# Crystals with the hcp structure: calculated basal-plane phonon-limited resistivity at 300 K, elastic constant C33, maximum zone-centre phonon frequency without LO shift and longitudinal speed of sound

Using the unnamed code at the PBEsol level, I obtained the basal-plane phonon-limited resistivity at 300 K, elastic constant C33, maximum zone-centre phonon frequency without LO shift and longitudinal speed of sound for 9 crystals with the hcp structure, as tabulated below.

| crystal | basal-plane phonon-limited resistivity at 300 K (μΩ cm) | C33 (GPa) | max. phonon at Γ, no LO shift (cm⁻¹) | longitudinal speed of sound (km/s) |
|---|---|---|---|---|
| Re | 14.1 | 711.6 | 117.49 | 5.5 |
| Lu | 53.6 | 101.6 | 127.15 | 3.0 |
| Tc | 15.5 | 586.5 | 147.25 | 6.8 |
| Zr | 54.0 | 172.6 | 162.06 | 4.6 |
| Os | 8.1 | 890.1 | 222.46 | 6.0 |
| Sc | 62.7 | 106.1 | 235.57 | 5.7 |
| Mg | 4.0 | 69.8 | 254.52 | 6.0 |
| Ru | 6.7 | 717.0 | 265.13 | 7.1 |
| Be | 3.2 | 383.8 | 702.17 | 13.2 |

I observe a tendency for the longitudinal speed of sound to increase along with the maximum zone-centre phonon frequency without LO shift, with some exceptions. An exception is found for Sc and Tc: the maximum zone-centre phonon frequency without LO shift of Sc is higher (235.57 cm⁻¹ against 147.25 cm⁻¹), yet its longitudinal speed of sound is lower (5.7 km/s against 6.8 km/s).